# The distance to the site's neighbours, change in volume per atom and gap between filled and empty levels of germanium-doped crystals that contain carbon

The table below holds 6 germanium-doped crystals that contain carbon. Its columns give the distance to the site's neighbours, change in volume per atom and gap between filled and empty levels. The values come from calculations with PBEsol in Quantum ESPRESSO.

```json
[
  {"crystal": "SiC", "crystal structure": "R3m", "defect": "Ge-doped, cell of 40 atoms", "mean distance to neighbours (Å)": 2.152, "change in volume (%)": 4.093, "gap between filled and empty levels (eV)": 0.0},
  {"crystal": "LiHC2O2", "crystal structure": "P-1", "defect": "Ge-doped, cell of 36 atoms", "mean distance to neighbours (Å)": 1.526, "change in volume (%)": 4.799, "gap between filled and empty levels (eV)": 1.7},
  {"crystal": "SnC", "crystal structure": "zinc blende", "defect": "Ge-doped, cell of 32 atoms", "mean distance to neighbours (Å)": 2.469, "change in volume (%)": 3.909, "gap between filled and empty levels (eV)": 0.3},
  {"crystal": "SiPbC2", "crystal structure": "P3m1", "defect": "Ge-doped, cell of 48 atoms", "mean distance to neighbours (Å)": 2.069, "change in volume (%)": 0.548, "gap between filled and empty levels (eV)": 0.0},
  {"crystal": "Si4SnC5", "crystal structure": "P3m1", "defect": "Ge-doped, cell of 30 atoms", "mean distance to neighbours (Å)": 1.996, "change in volume (%)": 0.912, "gap between filled and empty levels (eV)": 0.8},
  {"crystal": "SiCO4", "crystal structure": "P1", "defect": "Ge-doped, cell of 24 atoms", "mean distance to neighbours (Å)": 1.753, "change in volume (%)": 5.675, "gap between filled and empty levels (eV)": 5.1}
]
```

Crystals with a larger gap between filled and empty levels mostly have a smaller distance to the site's neighbours. This is a tendency, not a strict rule. Compare Ge-doped SnC with Ge-doped SiPbC2. The gap between filled and empty levels of Ge-doped SnC is larger, 0.3 eV against 0.0 eV. But the distance to the site's neighbours of Ge-doped SnC is larger, 2.469 Å against 2.069 Å.